I calculated the minimum direct gaps for 16 crystals of space group Amm2 with r2SCAN+rVV10, using VASP, and put the results in the table below. Before these calculations, the structures had been relaxed with PBE, which is another method. The mean atomic mass column comes straight from the formula, not from the calculations.

```
crystal    minimum direct gap (eV)  mean atomic mass (u)
SrZr2PbO6                      4.0                    57
Al4AsP3                        1.7                    34
ZrHf3O8                        5.0                    63
Al3InSb4                       1.1                    85
WMoO6                          1.9                    47
Al4SbP3                        0.8                    40
PbTiO3                         2.9                    61
BaSrZr2O6                      4.0                    50
HfTiPb2O6                      2.7                    74
SrZrO3                         4.3                    45
ZrTiPb2O6                      2.7                    65
PbZrO3                         3.3                    69
Al3InAs4                       1.5                    62
NaLuTi2O6                      3.3                    39
Sr2ZrTiO6                      2.9                    41
Al3InP4                        1.8                    40
```

Of all the crystals listed, ZrHf3O8 has the largest minimum direct gap and Al4SbP3 the smallest minimum direct gap: 5.0 eV and 0.8 eV, respectively. There's no clear trend linking the mean atomic mass to the minimum direct gap among these crystals. Look at Al3InP4 1.8 eV, Al3InAs4 1.5 eV, Al3InSb4 1.1 eV: one element changes down a group, and the minimum direct gap decreases every time. The 11 crystals that contain oxygen have a mean minimum direct gap of 3.4 eV. The rest come to 1.4 eV.